Using MACE-MPA-0 in MACE 0.3.16, we obtain the volume per atom and maximum zone-centre phonon frequency without LO shift of 15 crystals of four elements. The table below lists the results.

```
crystal	structure	volume per atom (Å³)	max. phonon at Γ, no LO shift (cm⁻¹)
MgCdNF	P3m1	16.16	542
RbLiNb2S6	R32	21.96	390
CoAuSi2As2	R3m	17.04	287
Ba2MgI2Cl4	I4/mmm	37.98	332
CaTi2SnO6	Fm-3m	12.05	833
ZnCdNi4O8	F-43m	10.81	608
BaCaSn2O6	Amm2	14.16	721
ZnCd2HgO4	P3m1	16.17	497
Cd2BiAsTe6	P31m	32.81	189
Ba3CaRu2Se9	P-3m1	27.62	242
CaZr2PbO6	R3m	15.09	771
ZrHfTi2O8	P422	10.76	716
FeNi2Pd2Pt	C2	13.71	241
TiAl2PbO6	R32	10.58	769
Mg3Cd2Se2S3	R3m	26.03	356
```

The maximum zone-centre phonon frequency without LO shift ranges from 189 cm⁻¹ for Cd2BiAsTe6 to 833 cm⁻¹ for CaTi2SnO6. On the whole, the maximum zone-centre phonon frequency without LO shift falls as the volume per atom rises, with some exceptions. RbLiNb2S6 and FeNi2Pd2Pt go against this tendency: RbLiNb2S6 has the larger volume per atom (21.96 Å³ against 13.71 Å³), yet its maximum zone-centre phonon frequency without LO shift is higher (390 cm⁻¹ against 241 cm⁻¹). CaZr2PbO6 and ZnCdNi4O8 form a further exception: CaZr2PbO6 has the larger volume per atom (15.09 Å³ against 10.81 Å³), yet its maximum zone-centre phonon frequency without LO shift of 771 cm⁻¹ is higher than the 608 cm⁻¹ of ZnCdNi4O8. For the crystals that contain oxygen, 7 in number, the mean maximum zone-centre phonon frequency without LO shift is 702 cm⁻¹, while the remaining crystals average 322 cm⁻¹.